Calculated elastic constant C11, Poisson's ratio, formation energy and lattice parameter a of crystals with the Heusler structure

The table lists the elastic constant C11, Poisson's ratio, formation energy and lattice parameter a of 15 crystals with the Heusler structure. All values were calculated with MACE-MPA-0 in MACE 0.3.16.

```
crystal  C11 (GPa)  Poisson's ratio  formation energy (eV/atom)   a (Å)
Li2TmIn         73             0.25                      -0.266  6.8069
MnMo2Si        242             0.41                      -0.149  5.9856
TbZn2Ga         71             0.46                      -0.295  6.6433
CsNa2As         40             0.39                      -0.276  7.7107
Ac2ZnSn         47             0.35                      -0.451  8.0469
MgNi2Ge        142             0.38                      -0.288  5.9291
NbAl2Ni        192             0.38                      -0.174  6.0850
FeRu2Sn        274             0.32                       0.001  6.2413
RbLi2Sb         55             0.36                      -0.409  7.3722
MnInCu2        128             0.35                       0.053  6.2344
TaAgRu2        278             0.37                       0.117  6.3085
ZrCu2Au        152             0.36                      -0.265  6.3238
LiNi2Sn        126             0.36                      -0.283  5.9947
LiAl2Co        165             0.22                      -0.396  5.8361
CrBe2Co        242             0.27                      -0.074  5.3283
```

The formation energy of TaAgRu2 is 0.117 eV/atom, the highest in the table. The formation energy of Ac2ZnSn is -0.451 eV/atom, the lowest. The formation energy and the elastic constant C11 tend to rise together. Where the formation energy is higher, the elastic constant C11 is mostly higher too. Li2TmIn does not fit the pattern when set beside LiAl2Co. Its formation energy is higher (-0.266 eV/atom against -0.396 eV/atom). Its elastic constant C11 is lower (73 GPa against 165 GPa). The mean formation energy is -0.339 eV/atom for the 4 crystals that contain lithium. It is -0.164 eV/atom for the remaining crystals.